# Computed degree of spin polarisation near the Fermi level, maximum atomic spin moment, Fermi velocity and volume per atom, crystals that contain nickel

Below are 11 crystals that contain nickel with their degree of spin polarisation near the Fermi level, maximum atomic spin moment, Fermi velocity and volume per atom, all calculated with PBE using Quantum ESPRESSO.

| crystal | structure | degree of spin polarisation (%) | max. spin moment of an atom (μB) | mean Fermi velocity (×10⁵ m/s) | volume per atom (Å³) |
|---|---|---|---|---|---|
| Ni3Pt | Fm-3m | 58.02 | 0.672 | 2.254 | 12.3 |
| CoNi2Mo | F-43m | 20.09 | 0.848 | 1.793 | 12.0 |
| Co2NiPt | I4/mmm | 72.34 | 1.896 | 3.057 | 12.2 |
| Ni2PdPt | Pmm2 | 76.47 | 0.869 | 1.997 | 13.3 |
| Fe2CoNi | P2/m | 67.34 | 2.671 | 2.733 | 11.4 |
| Ni3Au | Fm-3m | 69.41 | 0.612 | 2.128 | 12.8 |
| Mn3Ni | Cu3Au type | 10.94 | 0.288 | 2.805 | 10.7 |
| Ni2PdPt | P4mm | 62.87 | 0.804 | 2.618 | 13.3 |
| Co2NiCu | P-6m2 | 66.25 | 1.778 | 3.242 | 11.2 |
| Al2CoNi | R3m | 52.44 | 1.510 | 2.179 | 13.0 |
| Mn2NiAg | P4/mmm | 54.85 | 3.632 | 3.607 | 14.5 |

Across this table, volume per atom and degree of spin polarisation near the Fermi level vary without a clear connection. The largest volume per atom belongs to Mn2NiAg, at 14.5 Å³, and the smallest volume per atom to Mn3Ni, at 10.7 Å³.

Densities from PBE are usually slightly too low, since its volumes are usually slightly larger than measured.